# Calculated surface energy and mean nearest-neighbour distance of films that contain gallium

The table lists surface energy and mean nearest-neighbour distance for 11 films that contain gallium. All values were calculated with PET-MAD-S 1.6+D3(BJ) in UPET 0.3.1.

| crystal | crystal structure | film | surface energy (J/m²) | mean nearest-neighbour distance (Å) |
|---|---|---|---|---|
| GaInSbAs(11-20) | R3m | 4.3 Å | 0.6 | 2.5112 |
| AlGaInSb3(100) | Imm2 | 6.6 Å | 0.7 | 2.6795 |
| GaSb(110) | zinc blende | 13.2 Å | 0.7 | 2.6332 |
| Al2Ga3InSb6(010) | Cm | 13.1 Å | 0.7 | 2.6557 |
| Al3Ga2As5(11-20) | R3m | 4.1 Å | 0.8 | 2.3954 |
| AlGa2Sb2As(010) | Imm2 | 6.4 Å | 0.8 | 2.5403 |
| GaInP2(11-20) | P3m1 | 8.0 Å | 0.8 | 2.3775 |
| AlGa2As3(010) | Cmc2_1 | 10.4 Å | 0.8 | 2.4089 |
| Ga2AsP(110) | Pmc2_1 | 10.3 Å | 0.8 | 2.3417 |
| CaGa2P2(11-20) | P6_3/mmc | 3.9 Å | 0.9 | 2.3836 |
| Al2GaAs2P(010) | Cm | 8.0 Å | 1.0 | 2.3681 |

A higher surface energy mostly goes with a smaller mean nearest-neighbour distance here. The trend is not followed by CaGa2P2(11-20) and Ga2AsP(110). The surface energy of CaGa2P2(11-20) is higher (0.9 J/m², against 0.8 J/m² for Ga2AsP(110)), while the mean nearest-neighbour distance of CaGa2P2(11-20), at 2.3836 Å, is larger than the 2.3417 Å of Ga2AsP(110). One more exception concerns AlGaInSb3(100) and GaInSbAs(11-20). The surface energy is higher for AlGaInSb3(100) (0.7 J/m²) than for GaInSbAs(11-20) (0.6 J/m²), while the mean nearest-neighbour distance of AlGaInSb3(100) (2.6795 Å) is larger than that of GaInSbAs(11-20) (2.5112 Å). The mean nearest-neighbour distance ranges from 2.3417 Å for Ga2AsP(110) to 2.6795 Å for AlGaInSb3(100).